For this exercise we computed the band gaps of 12 crystals that contain sulfur with PBEsol0, using PySCF 2.15.1, and collected the results in the following table. All calculations start from structures that were relaxed with PBEsol in a previous step. The mean atomic mass in the table is not a result of the calculations, since it follows directly from the chemical formula.

| crystal | band gap (eV) | mean atomic mass (u) |
|---|---|---|
| Pb2SeS (P3m1) | 2.2 | 131.4 |
| Cd3HgTe2S2 (P3m1) | 0.9 | 107.1 |
| KAuS (Cmcm) | 3.3 | 89.4 |
| LiCSN (P6_3mc) | 6.3 | 16.3 |
| Zn2CdHgS4 (P3m1) | 2.2 | 71.5 |
| Cd3HgTe2SeS (P3m1) | 0.9 | 113.0 |
| Ba2TeS5 (Cmm2) | 2.5 | 70.3 |
| ZnCd3S4 (P-4m2) | 2.7 | 66.4 |
| BaSn2PbS4 (C2/m) | 1.9 | 88.8 |
| HgPbTeS (R3m) | 0.7 | 141.9 |
| Cd4TeS3 (P3m1) | 1.1 | 84.2 |
| Cd3HgS4 (P-4m2) | 2.0 | 83.3 |

The band gap ranges from 0.7 eV for HgPbTeS up to 6.3 eV for LiCSN. Crystals with a larger band gap tend to have a lower mean atomic mass. Not every pair follows the trend. Compare Pb2SeS and Cd4TeS3: the band gap is 2.2 eV for Pb2SeS and 1.1 eV for Cd4TeS3, while the mean atomic mass is 131.4 u and 84.2 u, so here the mean atomic mass is higher for the crystal whose band gap is larger. For the 5 crystals in the table that contain tellurium, the band gap averages 1.2 eV. The other crystals have a mean band gap of 2.9 eV.